## Point defects in crystals that contain aluminium: change in volume per atom and maximum gap near the Fermi level

Below are 14 point defects in crystals that contain aluminium with their change in volume per atom and maximum gap near the Fermi level, all computed at the r2SCAN level using the unnamed plane-wave code.

| crystal | crystal structure | defect | change in volume (%) | max. gap near the Fermi level (eV) |
|---|---|---|---|---|
| Al2Ga4P5N | C2 | Pb-doped, cell of 36 atoms | 2.645 | 0.5 |
| AlBiO3 | R3c | 12.5% Sb | 0.483 | 3.2 |
| AlGa3O6 | R3 | 4.76% Ge | 0.783 | 4.0 |
| GaAlSb2 | R3m | Zn-doped, cell of 28 atoms | -0.474 | 0.6 |
| ScAlN2 | Cm | Ge-doped, cell of 36 atoms | 0.258 | 1.3 |
| AlAgSnTe4 | I-4 | Si-doped, cell of 35 atoms | 0.738 | 0.8 |
| Sr6AlGaN6 | P-6 | O-doped, cell of 28 atoms | 0.348 | 0.7 |
| BaLaAlS4 | P2_1/m | Si-doped, cell of 28 atoms | -1.118 | 2.2 |
| AlGa2Sb3 | C222_1 | 25% Mg | 2.493 | 0.7 |
| Al3Ga2InN6 | Pm | Se-doped, cell of 24 atoms | 6.818 | 1.0 |
| AlGa5As6 | R3 | S-doped, cell of 24 atoms | -0.060 | 0.8 |
| AlGa2AsP2 | P3m1 | Se-doped, cell of 24 atoms | 0.812 | 1.6 |
| Al6Ge5 | R-3c | Zn-doped, cell of 44 atoms | -0.208 | 0.6 |
| ZnAlPS | R3m | Ga-doped, cell of 64 atoms | 0.070 | 2.3 |

Comparing maximum gap near the Fermi level with change in volume per atom across the table reveals no clear pattern. Of all entries, Se-doped Al3Ga2InN6 has the largest change in volume per atom, at 6.818 %, and Si-doped BaLaAlS4 the smallest, at -1.118 %.